Comparing outward shift of the neighbours and maximum shift of a host atom across germanium vacancies

Here we look at 16 germanium vacancies. For each one the table gives outward shift of the neighbours and maximum shift of a host atom, calculated with PBE using VASP 6.6.1.

| crystal | crystal structure | defect | mean outward shift of neighbours (Å) | max. shift of a host atom (Å) |
|---|---|---|---|---|
| GeFe2O4 | spinel | Ge vacancy, cell of 27 atoms | 0.25 | 0.3 |
| Ge3SnO8 | Cmmm | Ge vacancy (site 1 of 2), cell of 23 atoms | 0.10 | 0.1 |
| SiGe3O8 | Immm | Ge vacancy (site 2 of 2), cell of 35 atoms | 0.08 | 0.1 |
| GeO2 | P4_2/mnm | Ge vacancy, −2% biaxial strain in the (001) plane, cell of 23 atoms | 0.07 | 0.1 |
| Ge3N4 | P6_3/m | Ge vacancy, cell of 27 atoms | 0.03 | 0.4 |
| Pt4Si3Ge3 | P-6m2 | Ge vacancy (6-fold site), cell of 29 atoms | 0.02 | 0.1 |
| Si3Ge3N8 | Pm | Ge vacancy (site 2 of 3), cell of 27 atoms | 0.02 | 0.2 |
| Si11Ge | P3m1 | Ge vacancy, cell of 47 atoms | −0.12 | 0.2 |
| Ge | P6_3/mmc | Ge vacancy (site 1 of 2), cell of 31 atoms | −0.26 | 0.4 |
| SiGe7Sn2 | R3m | Ge vacancy (site 6 of 7), cell of 29 atoms | −0.27 | 0.3 |
| SiGe3 | P3m1 | Ge vacancy (site 5 of 6), cell of 31 atoms | −0.27 | 0.3 |
| Si3Ge2O10 | Imm2 | Ge vacancy, cell of 29 atoms | −0.34 | 1.3 |
| Si7Ge3 | R3m | Ge vacancy (site 3 of 3), cell of 29 atoms | −0.35 | 0.6 |
| SiGe2Sn | R3m | Ge vacancy (next to 3 Si and 1 Sn), cell of 27 atoms | −0.52 | 2.3 |
| Si2GeC | P3m1 | Ge vacancy (site 1 of 2), cell of 31 atoms | −0.56 | 1.8 |
| GeSe2 | I-42d | Ge vacancy, cell of 23 atoms | −0.65 | 0.9 |

The largest outward shift of the neighbours in this set belongs to the Ge vacancy in GeFe2O4, and the smallest outward shift of the neighbours belongs to the Ge vacancy in GeSe2. Their values are 0.25 Å and −0.65 Å. Compare the columns for maximum shift of a host atom and outward shift of the neighbours. Where the maximum shift of a host atom is larger, the outward shift of the neighbours is mostly smaller. The tendency does not hold everywhere. Take the Ge vacancy in GeFe2O4 and the Ge vacancy in Pt4Si3Ge3. The maximum shift of a host atom of the Ge vacancy in GeFe2O4 is 0.3 Å and that of the Ge vacancy in Pt4Si3Ge3 is 0.1 Å, so the Ge vacancy in GeFe2O4 has the larger maximum shift of a host atom. Even so, the outward shift of the neighbours of the Ge vacancy in GeFe2O4 is larger than that of the Ge vacancy in Pt4Si3Ge3, 0.25 Å compared with 0.02 Å. The 5 crystals that contain oxygen have a mean outward shift of the neighbours of 0.03 Å. For the rest, the mean is −0.27 Å.